Calculated values of the band gaps for 9 crystals of two elements are collected in the table. The calculations used PBE0@PBE in GPAW. The crystal structures were relaxed beforehand with PBEsol, a different method from the one used for these values. Only the formula is needed for the mean atomic mass, so it does not depend on the calculations.

| crystal | structure | mean atomic mass (u) | band gap (eV) |
|---|---|---|---|
| In2Se3 | Imm2 | 93.3 | 1.7 |
| BaO | rock salt | 76.7 | 4.1 |
| Mg3Sb2 | P-3m1 | 63.3 | 1.2 |
| PbCl2 | fluorite | 92.7 | 5.0 |
| Na3Sb | P6_3/mmc | 47.7 | 1.6 |
| BaS | rock salt | 84.7 | 3.7 |
| PbH2 | Pnma | 69.7 | 2.0 |
| NaH | rock salt | 12.0 | 5.5 |
| BaSe | rock salt | 108.2 | 3.4 |

Looking at the band gap column, the largest value belongs to NaH (5.5 eV) and the smallest to Mg3Sb2 (1.2 eV). In this table, no clear link between the mean atomic mass and the band gap can be seen. The series BaO 4.1 eV, BaS 3.7 eV, BaSe 3.4 eV replaces one element by the next in its group, and each step lowers the band gap.